**Calculated ionisation energy, electron affinity and band gap for films that contain aluminium**

For this part of the report, 17 films that contain aluminium were calculated with PBE in VASP 6.6.1, and their ionisation energy, electron affinity and band gap are given in the table. The crystal structures used here had been relaxed beforehand with PBEsol.

| crystal | crystal structure | film | ionisation energy (eV) | electron affinity (eV) | band gap (eV) |
|---|---|---|---|---|---|
| Al5InAs6(010) | Cm | 18.3 Å | 5.234 | 4.32 | 0.918 |
| InAlN2(11-20) | R3m | 9.9 Å | 5.175 | 4.24 | 0.936 |
| Li2AlGaO4(010) | C2/m | 4.3 Å | 5.315 | 3.29 | 2.028 |
| Li3Al3Br2F10(110) | – | 9 Å, Br at the surface | 7.343 | 2.71 | 4.634 |
| AlGa4As3P2(100) | I-4m2 | 5.9 Å | 5.158 | 4.94 | 0.222 |
| Al2GaSb3(11-20) | P3m1 | 10.9 Å | 4.698 | 4.23 | 0.472 |
| AlIn2SbP2(010) | Imm2 | 4.2 Å | 4.482 | 3.55 | 0.929 |
| TaAlO4(010) | Pbcn | 16.9 Å | 7.025 | 3.71 | 3.316 |
| Al5As2P3(100) | Imm2 | 3.9 Å | 5.851 | 3.73 | 2.122 |
| Al2GaInO6(10-10) | P-3m1 | 8.2 Å | 6.017 | 4.30 | 1.716 |
| Al2GaAs3(010) | Imm2 | 12.1 Å | 5.153 | 4.17 | 0.985 |
| AlH3(010) | Pnnm | 3.7 Å | 6.190 | 2.94 | 3.248 |
| AlTlSeS(11-20) | R3m | 3.7 Å | 5.782 | 3.98 | 1.798 |
| La2ScAlO6(11-20) | R-3 | 5.6 Å | 5.816 | 2.03 | 3.784 |
| Al2GaInN4(100) | I-4 | 6.8 Å | 4.719 | 4.53 | 0.191 |
| AlGa2SbAs2(100) | Pmn2_1 | 8.2 Å | 4.904 | 4.04 | 0.866 |
| AlIn4As2P3(11-20) | R3m | 8.3 Å | 5.187 | 3.90 | 1.287 |

The band gap ranged from 0.191 eV for Al2GaInN4(100) to 4.634 eV for Li3Al3Br2F10(110). Crystals with a larger band gap tended to have a higher ionisation energy as well. An exception to this was AlIn2SbP2(010): its band gap (0.929 eV) was larger than that of AlGa4As3P2(100) (0.222 eV), but its ionisation energy (4.482 eV) was lower than that of AlGa4As3P2(100) (5.158 eV). The 7 crystals that contain gallium had a mean band gap of 0.926 eV, while the mean for the remaining crystals was 2.297 eV.